The table below lists the band gap and volume per atom of 13 crystals that contain barium, all calculated with PBEsol in CP2K 2026.2.

```
crystal,structure,band gap (eV),volume per atom (Å³)
KBaHfNbO6,F-43m,2.29,13.6
BaTiSb2,I4/mmm,0.00,30.6
Ba2CaIrO6,Fm-3m,0.00,14.6
BaHfAg2Sb4,P4mm,0.00,26.0
Ba2ZrNbO6,P4/mmm,0.00,14.4
BaSrZrTiO6,Pmm2,2.29,13.4
BaScO2F,P4/mmm,2.94,14.4
Ba2PdO3,Immm,0.00,17.6
BaPdSe3,P6_3/mmc,0.00,25.5
BaFe2P2,I4/mmm,0.00,17.6
BaNiCuP2,I-4m2,0.00,18.4
BaNiAgP2,I-4m2,0.00,19.5
BaPd2AsP,P4mm,0.00,21.0
```

The volume per atom and the band gap tend to move in opposite directions: where the volume per atom is larger, the band gap is usually smaller. BaScO2F and KBaHfNbO6 go against this tendency. BaScO2F has the larger volume per atom (14.4 Å³ against 13.6 Å³), yet its band gap is larger: 2.94 eV against 2.29 eV.